The table below lists the band gaps of 8 crystals that contain sodium, as they were calculated with LAK in VASP 6.6.1. Relaxation of the crystal structures had been carried out earlier, with PBEsol. Unlike the other columns, the mean atomic mass was not calculated but taken from the chemical formula.

| crystal | structure | band gap (eV) | mean atomic mass (u) |
|---|---|---|---|
| NaCl | rock salt | 6.1 | 29 |
| NaLaHf2O6 | I-42m | 4.8 | 61 |
| NaLaZr2O6 | P4/mmm | 3.9 | 44 |
| NaVZnO4 | Cmcm | 3.7 | 29 |
| KNaI2O8 | R-3m | 2.9 | 37 |
| BaNaCeAsO6 | F-43m | 2.1 | 47 |
| K3NaMg4Sb4 | I4mm | 1.8 | 60 |
| Na4SrCS | P-6m2 | 0.0 | 32 |

The largest band gap in the table was that of NaCl, 6.1 eV, and the smallest was that of Na4SrCS, 0.0 eV. Across these crystals, the mean atomic mass did not follow the band gap in any recognisable way.